For 17 crystals that contain sodium, the table gives the band gaps that HSE06 calculations in VASP yield. We use crystal structures that PBE relaxed beforehand. We take the mean atomic mass from the chemical formula. No calculation is needed for it.

| crystal | structure | mean atomic mass (u) | band gap (eV) |
|---|---|---|---|
| NaH | rock salt | 12.0 | 4.81 |
| NaNO3 | R32 | 17.0 | 4.86 |
| NaMgF3 | cubic perovskite | 20.9 | 8.12 |
| Na4VAlO6 | F222 | 22.2 | 2.92 |
| Na2AlGaSi4O12 | C2 | 22.4 | 6.50 |
| NaLi2Cu3Cl6 | P31m | 36.7 | 3.11 |
| NaLiTa2O6 | R3 | 48.8 | 4.75 |
| Na2YAuCl6 | Fm-3m | 54.5 | 3.26 |
| Na6BiSb | P-6m2 | 58.6 | 0.48 |
| NaYSe2 | R-3m | 67.5 | 2.79 |
| NaSb | NiAs type | 72.4 | 0.00 |
| NaSb | P2_1/c | 72.4 | 0.88 |
| Na2OsSe4 | P-62m | 78.9 | 0.00 |
| K2NaLiAu4S4 | Imm2 | 85.4 | 3.17 |
| Na2LiSbI6 | P4/m | 93.6 | 0.47 |
| NaBiSe2 | P3m1 | 97.5 | 1.80 |
| NaCu2AuHg2I8 | F222 | 126.0 | 1.51 |

A similar mean atomic mass, 22.2 u for Na4VAlO6 and 22.4 u for Na2AlGaSi4O12, does not bring a similar band gap. The values are 2.92 eV and 6.50 eV. In most cases, a crystal with a higher mean atomic mass shows a smaller band gap. Compare K2NaLiAu4S4 with Na6BiSb: the mean atomic mass is 85.4 u for K2NaLiAu4S4 and 58.6 u for Na6BiSb, while the band gap is 3.17 eV and 0.48 eV. So the crystal with the higher mean atomic mass here has the larger band gap. The mean band gap is 0.46 eV among the 4 crystals that contain antimony, compared with 3.66 eV among the others.